## Calculated lattice parameter a, density of states near the Fermi level and density for crystals of space group R3m that contain nitrogen

For 6 crystals of space group R3m that contain nitrogen I computed the lattice parameter a, density of states near the Fermi level and density with SCAN in VASP, and the results are collected in the table below.

```
crystal      a (Å)  DOS within 0.2 eV of the Fermi level (states/eV per atom)  density (g/cm³)
Ti4AlCN4    2.9903                                                      0.305            5.034
TiN         2.9451                                                      0.172            5.351
Ti4VCN4     2.9858                                                      0.442            5.484
Ti4MoCN4    3.0057                                                      0.405            6.082
Ti3Nb2C2N3  3.0650                                                      0.414            6.362
HfTiCN      3.1327                                                      0.289            9.656
```

Of all the entries, HfTiCN shows the largest lattice parameter a (3.1327 Å) and TiN the smallest (2.9451 Å). Crystals with a higher density tend to have a larger lattice parameter a as well, though the trend is not strict. This does not hold for TiN and Ti4AlCN4: the density of TiN is higher (5.351 g/cm³ compared with 5.034 g/cm³), but its lattice parameter a is smaller, 2.9451 Å against 2.9903 Å.